Magnesium-doped crystals: computed distance to the site's neighbours and substitution energy

Each row is one of 11 magnesium-doped crystals. The columns hold the distance to the site's neighbours and substitution energy. We calculated them in SevenNet with SevenNet-l3i5.

```json
[
  {"crystal": "In", "crystal structure": "I-43m", "defect": "Mg-doped, cell of 29 atoms", "mean distance to neighbours (Å)": 3.631, "substitution energy (eV)": 0.11},
  {"crystal": "Li2AgSn", "crystal structure": "F-43m", "defect": "Mg-doped, cell of 32 atoms", "mean distance to neighbours (Å)": 2.942, "substitution energy (eV)": 0.05},
  {"crystal": "Ti3Pd5", "crystal structure": "P4/mmm", "defect": "Mg-doped, cell of 32 atoms", "mean distance to neighbours (Å)": 2.934, "substitution energy (eV)": 0.12},
  {"crystal": "AuSn", "crystal structure": "NiAs type", "defect": "Mg-doped, cell of 32 atoms", "mean distance to neighbours (Å)": 2.864, "substitution energy (eV)": -0.72},
  {"crystal": "InAgSe2", "crystal structure": "I-42d", "defect": "Mg-doped, cell of 32 atoms", "mean distance to neighbours (Å)": 2.655, "substitution energy (eV)": -1.81},
  {"crystal": "MnNi6Pt", "crystal structure": "Fm-3m", "defect": "Mg-doped, cell of 32 atoms", "mean distance to neighbours (Å)": 2.612, "substitution energy (eV)": -0.47},
  {"crystal": "CdS", "crystal structure": "wurtzite", "defect": "Mg-doped, cell of 36 atoms", "mean distance to neighbours (Å)": 2.486, "substitution energy (eV)": -1.48},
  {"crystal": "AlGaInP3", "crystal structure": "P3m1", "defect": "Mg-doped, +1% biaxial strain in the (0001) plane, cell of 24 atoms", "mean distance to neighbours (Å)": 2.476, "substitution energy (eV)": -0.47},
  {"crystal": "MnB2", "crystal structure": "P6/mmm", "defect": "Mg-doped, cell of 24 atoms", "mean distance to neighbours (Å)": 2.366, "substitution energy (eV)": 0.40},
  {"crystal": "ScTiN2", "crystal structure": "Pmmn", "defect": "Mg-doped, cell of 32 atoms", "mean distance to neighbours (Å)": 2.205, "substitution energy (eV)": 1.72},
  {"crystal": "InN", "crystal structure": "wurtzite", "defect": "Mg-doped, cell of 36 atoms", "mean distance to neighbours (Å)": 2.133, "substitution energy (eV)": -0.83}
]
```

There is no clear link between the substitution energy and the distance to the site's neighbours here. The largest distance to the site's neighbours belongs to Mg-doped In (3.631 Å). The smallest distance to the site's neighbours belongs to Mg-doped InN (2.133 Å).

Each defect is neutral. Its energy is counted for atoms exchanged with the pure elements.